### Density of states near the Fermi level and shear modulus of crystals of space group P4/mmm

This table covers density of states near the Fermi level and shear modulus for 11 crystals of space group P4/mmm. The numbers come from calculations. They were run in VASP with r2SCAN.

```json
[
  {"crystal": "HgPt", "DOS within 0.2 eV of the Fermi level (states/eV per atom)": 0.26, "shear modulus (GPa)": 35},
  {"crystal": "GaInAs2", "DOS within 0.2 eV of the Fermi level (states/eV per atom)": 0.36, "shear modulus (GPa)": 37},
  {"crystal": "Pt2SeS", "DOS within 0.2 eV of the Fermi level (states/eV per atom)": 0.47, "shear modulus (GPa)": 40},
  {"crystal": "TiNbSi2", "DOS within 0.2 eV of the Fermi level (states/eV per atom)": 0.59, "shear modulus (GPa)": 47},
  {"crystal": "Al3Cu", "DOS within 0.2 eV of the Fermi level (states/eV per atom)": 0.28, "shear modulus (GPa)": 61},
  {"crystal": "GaPd5P", "DOS within 0.2 eV of the Fermi level (states/eV per atom)": 0.13, "shear modulus (GPa)": 69},
  {"crystal": "HfTaGe2", "DOS within 0.2 eV of the Fermi level (states/eV per atom)": 0.48, "shear modulus (GPa)": 70},
  {"crystal": "BaNbPO2", "DOS within 0.2 eV of the Fermi level (states/eV per atom)": 0.22, "shear modulus (GPa)": 76},
  {"crystal": "BaTaPO2", "DOS within 0.2 eV of the Fermi level (states/eV per atom)": 0.16, "shear modulus (GPa)": 86},
  {"crystal": "Al4GaCo5", "DOS within 0.2 eV of the Fermi level (states/eV per atom)": 0.44, "shear modulus (GPa)": 130},
  {"crystal": "NbMoC2", "DOS within 0.2 eV of the Fermi level (states/eV per atom)": 0.45, "shear modulus (GPa)": 196}
]
```

Compare the shear modulus with the density of states near the Fermi level. No clear pattern appears. GaPd5P and HfTaGe2 have nearly the same shear modulus: 69 GPa and 70 GPa. Their density of states near the Fermi level differs clearly: 0.13 states/eV per atom and 0.48 states/eV per atom.